### Elastic constant C11 and volume per atom across crystals of the CsCl type

The rows hold 11 crystals of the CsCl type. Their elastic constant C11 and volume per atom are calculated values, obtained with r2SCAN in VASP.

| crystal | C11 (GPa) | volume per atom (Å³) |
|---|---|---|
| RuSi | 549 | 12.403 |
| TiOs | 508 | 14.655 |
| FeSi | 492 | 10.152 |
| TaW | 368 | 16.853 |
| ScNi | 179 | 15.652 |
| TiPt | 169 | 15.847 |
| PtSn | 146 | 18.638 |
| MgTi | 89 | 18.720 |
| MnPt | 79 | 15.084 |
| InPb | 35 | 28.925 |
| InI | 34 | 37.471 |

Where the volume per atom is larger, the elastic constant C11 is mostly lower. Exceptions exist. Take TaW: its volume per atom, 16.853 Å³, is larger than that of MnPt, 15.084 Å³. Yet its elastic constant C11, 368 GPa, is higher than that of MnPt, 79 GPa. No crystal in the table exceeds InI in volume per atom, at 37.471 Å³. None falls below FeSi, at 10.152 Å³.